### Crystals that contain ruthenium compared by c-axis product of resistivity and mean free path and minimum optical phonon frequency

Here 9 crystals that contain ruthenium are set side by side by their c-axis product of resistivity and mean free path and minimum optical phonon frequency. Every value was computed with PBEsol using VASP 6.6.1.

```
crystal            c-axis product of resistivity and mean free path (×10⁻¹⁶ Ω m²)  min. optical phonon at Γ (cm⁻¹)
PtRu2 (CdI2 type)                                                            8.13                             83.3
CuRu5 (P-6m2)                                                               10.72                             77.8
Cu2AgRu (P3m1)                                                              12.52                             64.4
LaRu2P2 (I4/mmm)                                                             8.26                            100.9
NiRu2 (I4/mmm)                                                               7.34                            178.6
Co2IrRu (P4/mmm)                                                             4.25                            149.6
Ru3Si2 (P-3m1)                                                               7.22                            111.6
PtRu5 (R32)                                                                  5.49                            140.4
CuRuMo2 (P4mm)                                                              10.20                             90.9
```

At one end of the range stands Cu2AgRu, whose c-axis product of resistivity and mean free path of 12.52 ×10⁻¹⁶ Ω m² is the largest here. At the other end is Co2IrRu, with 4.25 ×10⁻¹⁶ Ω m². The c-axis product of resistivity and mean free path and the minimum optical phonon frequency tend to pull in opposite directions: where the c-axis product of resistivity and mean free path is larger, the minimum optical phonon frequency is usually lower. The comparison between NiRu2 and PtRu5 breaks the pattern. The c-axis product of resistivity and mean free path is 7.34 ×10⁻¹⁶ Ω m² for NiRu2 and 5.49 ×10⁻¹⁶ Ω m² for PtRu5, but the minimum optical phonon frequency of NiRu2, 178.6 cm⁻¹, is higher than the 140.4 cm⁻¹ found for PtRu5. A near tie in c-axis product of resistivity and mean free path (7.34 ×10⁻¹⁶ Ω m² for NiRu2, 7.22 ×10⁻¹⁶ Ω m² for Ru3Si2) does not carry over to the minimum optical phonon frequency, which is 178.6 cm⁻¹ for NiRu2 and 111.6 cm⁻¹ for Ru3Si2.